The table below lists the outward shift of the neighbours, maximum shift of a host atom and defect formation energy of 8 point defects in crystals that contain titanium, as calculated with PET-OMat-S in UPET 0.3.1.

```
crystal	crystal structure	defect	mean outward shift of neighbours (Å)	max. shift of a host atom (Å)	defect formation energy (eV)
TiSeS	–	Se vacancy, sheet, cell of 35 atoms	0.35	0.4	1.15
Hf3TiN4	Pm-3m	Hf-on-Ti antisite, cell of 32 atoms	0.00	0.0	-0.13
BaSrTi2O6	P4mm	Ti vacancy (6-fold site), cell of 39 atoms	0.18	0.5	14.00
TiTaC2	R-3m	C vacancy (next to 6 Ta), cell of 31 atoms	0.04	0.0	0.49
Ti3Sb	Pm-3n	Ti vacancy, cell of 31 atoms	0.01	0.1	1.25
TiTaNbC3	P3m1	Ti-on-Nb antisite, cell of 24 atoms	-0.03	0.0	-0.83
TiSi5C6	P3m1	C vacancy (site 1 of 6), cell of 47 atoms	0.01	0.2	1.70
ZrHfTiN3	P3m1	Zr vacancy, cell of 23 atoms	0.06	0.1	2.61
```

As a rule, though not without exceptions, the maximum shift of a host atom is larger for those crystals whose defect formation energy is higher. An exception to this is found in the Zr vacancy in ZrHfTiN3 and the Se vacancy in TiSeS. The defect formation energy of the Zr vacancy in ZrHfTiN3 is higher (2.61 eV against 1.15 eV), yet its maximum shift of a host atom is smaller, at 0.1 Å compared with 0.4 Å. Neutral defects are considered, and the energies are referred to the pure elements as the source and sink of atoms.